For this report I calculated the maximum atomic spin moment and lattice parameter a of 9 crystals of space group Fd-3m that contain chromium, using PBE in VASP, and the results are gathered in the table below. The column for mean atomic mass follows from the formula alone and did not need any calculation.

```
crystal     max. spin moment of an atom (μB)   a (Å)  mean atomic mass (u)
Cr3Au3C                                 2.55  11.774                108.42
Hf3Mn2Cr                                1.19  11.664                116.22
Cr4Pt2B                                 2.15  11.292                 86.99
Cr4Pd2B                                 2.35  11.256                 61.66
Cr2Al3Si                                1.68  11.112                 35.50
Cr4Os2B                                 0.00  11.082                 85.61
Cr6Ni2Ru4B                              0.00  10.845                 64.96
Cr4Ni2B                                 0.00  10.657                 48.03
Cr6Fe6C                                 1.06  10.400                 50.70
```

Cr3Au3C comes out with the largest lattice parameter a in the table, 11.774 Å, whilst Cr6Fe6C has the smallest lattice parameter a, 10.400 Å. On the whole, crystals with a larger lattice parameter a also have a larger maximum atomic spin moment, although the pattern is not perfect. Hf3Mn2Cr goes against this. Its lattice parameter a is larger than that of Cr4Pd2B (11.664 Å against 11.256 Å), yet its maximum atomic spin moment is smaller (1.19 μB against 2.35 μB). Along Cr4Ni2B 10.657 Å, Cr4Pd2B 11.256 Å, Cr4Pt2B 11.292 Å the lattice parameter a grows with each step down the group.